### Worked example: surface energy, density of states near the Fermi level and work function of films with (001) faces that contain palladium

Here we look at 11 films with (001) faces that contain palladium. For each one, the surface energy, density of states near the Fermi level and work function were calculated with PBEsol, using VASP.

| crystal | crystal structure | film | surface energy (J/m²) | DOS within 0.2 eV of the Fermi level (states/eV per atom) | work function (eV) |
|---|---|---|---|---|---|
| PdSe2(001) | Pa-3 | 9.3 Å | 0.351 | 0.6 | 4.78 |
| PdF2(001) | rutile | 8.7 Å | 0.600 | 0.8 | 5.50 |
| PdSeS(001) | P2_1/c | 8.7 Å | 0.602 | 0.3 | 4.82 |
| Au4Pd(001) | C2/m | 12.0 Å | 1.237 | 0.4 | 5.16 |
| AuPd(001) | P2/m | 4.6 Å | 1.346 | 0.9 | 5.48 |
| Pd4S(001) | P-42_1c | 11.1 Å | 1.563 | 0.6 | 4.79 |
| GaPd2(001) | Pnma | 3.9 Å | 1.719 | 0.6 | 4.69 |
| Pd(001) | Fd-3m | 4.8 Å | 1.769 | 1.9 | 5.01 |
| Pd3Ir2(001) | Immm | 20.3 Å | 2.108 | 1.5 | 5.01 |
| Co3Pd2(001) | C2/m | 8.2 Å | 2.301 | 1.2 | 4.51 |
| Co2Pd(001) | Immm | 15.8 Å | 2.767 | 1.1 | 4.34 |

The surface energy ranges from 0.351 J/m² for PdSe2(001) up to 2.767 J/m² for Co2Pd(001). As a rule, crystals with a higher surface energy also have a higher density of states near the Fermi level, though there are exceptions. Not every pair follows this. The density of states near the Fermi level of Co2Pd(001) (1.1 states/eV per atom) is lower than that of Pd(001) (1.9 states/eV per atom), even though Co2Pd(001) has a higher surface energy, 2.767 J/m² against 1.769 J/m². Comparing PdSeS(001) with PdSe2(001) gives another counter-example. Of the two, PdSeS(001) has the higher surface energy, 0.602 J/m² rather than 0.351 J/m², and yet the density of states near the Fermi level of PdSeS(001), 0.3 states/eV per atom, is lower than the 0.6 states/eV per atom found for PdSe2(001).